Calculated distance to the site's neighbours, density of states near the Fermi level and change in volume per atom of point defects in crystals that contain tin

The table below lists the distance to the site's neighbours, density of states near the Fermi level and change in volume per atom of 7 point defects in crystals that contain tin, all calculated with PBE+D3(BJ) in the unnamed code.

| crystal | crystal structure | defect | mean distance to neighbours (Å) | DOS within 0.4 eV of the Fermi level (states/eV per atom) | change in volume (%) |
|---|---|---|---|---|---|
| HfNbSnS6 | P3m1 | Zr-doped, cell of 36 atoms | 2.542 | 0.249 | 0.01 |
| TaSnSe4 | P-3m1 | 25% As | 2.603 | 0.287 | -2.30 |
| Sn2PbO3 | P2_1/m | Bi-doped, cell of 24 atoms | 2.265 | 0.087 | -2.02 |
| TaSnSe2S2 | Pm | Cl-doped, cell of 24 atoms | 2.770 | 0.315 | 1.85 |
| SnO | P4/nmm | 6.25% N, +1.2% biaxial strain in the (001) plane | 2.189 | 0.102 | -0.38 |
| Pt3SnSe6S2 | P3m1 | As-doped, cell of 48 atoms | 2.516 | 0.212 | -0.32 |
| Sn2TeSeS2 | P3m1 | Br-doped, cell of 36 atoms | 2.918 | 0.269 | 2.06 |

Of the crystals in the table, Cl-doped TaSnSe2S2 has the highest density of states near the Fermi level, at 0.315 states/eV per atom, and Bi-doped Sn2PbO3 has the lowest, at 0.087 states/eV per atom. The density of states near the Fermi level and the distance to the site's neighbours tend to rise together in this table, although not without exception.

Compare TaSnSe4 with 25% As with Br-doped Sn2TeSeS2. Although TaSnSe4 with 25% As has the higher density of states near the Fermi level of the two (0.287 states/eV per atom and 0.269 states/eV per atom), its distance to the site's neighbours of 2.603 Å is smaller than the 2.918 Å of Br-doped Sn2TeSeS2. The 4 crystals that contain selenium have a mean density of states near the Fermi level of 0.271 states/eV per atom, while the rest have a mean of 0.146 states/eV per atom.